### Calculated maximum gap near the Fermi level and defect formation energy for point defects in crystals that contain silicon

This table gives calculated values of the maximum gap near the Fermi level and defect formation energy for 9 point defects in crystals that contain silicon. All calculations were carried out with PBE in SIESTA 5.4.2.

```
crystal	crystal structure	defect	max. gap near the Fermi level (eV)	defect formation energy (eV)
Si3Ge5	P-43m	Si-on-Ge antisite (next to 4 Ge), cell of 32 atoms	0.391	0.0
TiPtSi	half-Heusler	Li interstitial, cell of 25 atoms	0.922	0.2
SiGeSnN4	P2_1/m	Ge-on-Si antisite, cell of 28 atoms	1.555	2.5
Si3Ge3N8	R-3m	Li interstitial, cell of 29 atoms	1.364	2.7
Si2GeSnO8	Cmm2	O vacancy (next to 1 Ge and 2 Si), cell of 23 atoms	1.861	3.9
Sc2Si2O7	C2/m	O vacancy (site 3 of 3), cell of 32 atoms	2.534	5.8
SiC	P6_3mc	Si vacancy (site 2 of 2), −1.5% biaxial strain in the (0001) plane, cell of 31 atoms	0.688	6.9
Si5GeN8	I-4	Si-on-N antisite (next to 3 Si), cell of 28 atoms	1.960	7.3
Si3N4	I-43d	Si vacancy, cell of 27 atoms	3.140	7.3
```

- As the defect formation energy becomes higher, the maximum gap near the Fermi level mostly becomes larger too, with some exceptions.
- The Si vacancy in SiC and the Ge-on-Si antisite in SiGeSnN4 go against this tendency. The defect formation energy is higher for the Si vacancy in SiC (6.9 eV) than for the Ge-on-Si antisite in SiGeSnN4 (2.5 eV), whereas the maximum gap near the Fermi level of the Si vacancy in SiC, 0.688 eV, is smaller than that of the Ge-on-Si antisite in SiGeSnN4, 1.555 eV.
- The largest maximum gap near the Fermi level here is that of the Si vacancy in Si3N4, 3.140 eV, and the smallest is found for the Si-on-Ge antisite in Si3Ge5, 0.391 eV.